The table lists 16 crystals of space group P2_1/c together with their mean nearest-neighbour distance, effective electron mass and minimum direct gap, calculated with r2SCAN in the unnamed code.

```
crystal    mean nearest-neighbour distance (Å)  electron mass (mₑ)  minimum direct gap (eV)
Li2SO4                                  1.6045                0.63                      7.0
SiO2                                    1.6076                0.51                      6.5
MgSiO3                                  1.6923                0.44                      5.6
MgSc2GeO6                               1.9366                1.77                      5.1
Ca2GeO4                                 1.9111                0.45                      4.7
K6Si2O7                                 2.0569                0.49                      4.3
GeO2                                    1.7358                0.41                      3.9
ZrSiO4                                  1.8206                1.03                      3.3
ScTaPb2O6                               2.1190                0.36                      3.1
ZrTiO4                                  1.9744                1.02                      2.5
V2O5                                    1.6722                1.04                      2.0
Ca4GeN4                                 2.1143                0.38                      1.8
SnO2                                    1.9790                0.25                      1.2
TaIrO4                                  2.0109                0.84                      1.1
Sb2O5                                   1.9395                0.25                      1.0
FeAsS                                   2.2410                2.45                      1.0
```

For SiO2 6.5 eV, GeO2 3.9 eV, SnO2 1.2 eV, in which one element moves down its group, each step brings a decrease in minimum direct gap. Crystals with a larger minimum direct gap tend to have a smaller mean nearest-neighbour distance.

An exception is ScTaPb2O6 compared with Sb2O5. Although ScTaPb2O6 has the larger minimum direct gap, 3.1 eV against 1.0 eV, its mean nearest-neighbour distance of 2.1190 Å is larger than the 1.9395 Å of Sb2O5. The mean minimum direct gap is 4.9 eV over the 4 crystals that contain silicon and 2.9 eV over the remaining ones.